Computed ionisation energy, minimum direct gap and mean nearest-neighbour distance of sheets that contain oxygen

The table lists ionisation energy, minimum direct gap and mean nearest-neighbour distance for 15 sheets that contain oxygen. All values were calculated with LDA in CP2K 2026.2.

| crystal | form | ionisation energy (eV) | minimum direct gap (eV) | mean nearest-neighbour distance (Å) |
|---|---|---|---|---|
| Si2CO2 | single layer | 7.6 | 2.8 | 1.6983 |
| Ge3Sb2O9 | single layer | 6.5 | 4.2 | 1.7571 |
| AlClO | 2 layers | 7.9 | 6.2 | 1.9910 |
| GeO | single layer | 5.6 | 2.1 | 2.0511 |
| PbO | 2 layers | 5.1 | 2.6 | 2.1946 |
| SnO | 2 layers | 4.8 | 2.1 | 2.2073 |
| CdBiClO2 | single layer | 7.0 | 3.2 | 2.2152 |
| SnPbO2 | 4 layers | 3.7 | 1.6 | 2.2331 |
| LaBiS2O | single layer | 5.4 | 0.8 | 2.4942 |
| YBrO | single layer | 7.6 | 4.7 | 2.4942 |
| Tl2O | 4 layers | 5.0 | 0.6 | 2.5046 |
| SbBrO | single layer | 7.2 | 2.7 | 2.5329 |
| BiClO | 2 layers | 7.7 | 2.9 | 2.5512 |
| BiBrO | single layer | 7.7 | 2.8 | 2.5977 |
| LaIO | single layer | 6.8 | 3.8 | 2.7210 |

The ionisation energy ranges from 3.7 eV for SnPbO2 to 7.9 eV for AlClO. As a tendency, a higher ionisation energy goes with a larger minimum direct gap. Si2CO2 and Ge3Sb2O9 go against the tendency. The ionisation energy is higher for Si2CO2, at 7.6 eV against 6.5 eV. Its minimum direct gap is still smaller, at 2.8 eV against 4.2 eV. The 3 crystals that contain chlorine have a mean ionisation energy of 7.5 eV. The others average 6.1 eV.